# Results for crystals of space group I4/mmm: Debye temperature and basal-plane phonon-limited resistivity at 300 K

The table lists Debye temperature and basal-plane phonon-limited resistivity at 300 K for 9 crystals of space group I4/mmm, calculated with PBEsol in the unnamed plane-wave code.

```
crystal	elastic Debye temperature (K)	basal-plane phonon-limited resistivity at 300 K (μΩ cm)
Hf4CN3	533	10.48
Zr4CN3	701	11.51
Nb4CN2	639	32.37
Nb2Mo3	414	4.67
NiCu2Ag	334	2.86
PtRhIr2	411	7.09
Hf4CN2	425	33.09
Zr2HfN3	604	11.74
Ti4CN3	966	12.22
```

There is a general tendency for a higher Debye temperature to go with a higher basal-plane phonon-limited resistivity at 300 K. The comparison of Zr4CN3 with Hf4CN2 runs against the tendency: the Debye temperature of Zr4CN3 is higher (701 K against 425 K), whereas its basal-plane phonon-limited resistivity at 300 K is lower (11.51 μΩ cm against 33.09 μΩ cm). The series Ti4CN3 966 K, Zr4CN3 701 K, Hf4CN3 533 K differs in a single element, taken from successive rows of one group, and its Debye temperature drops with every step.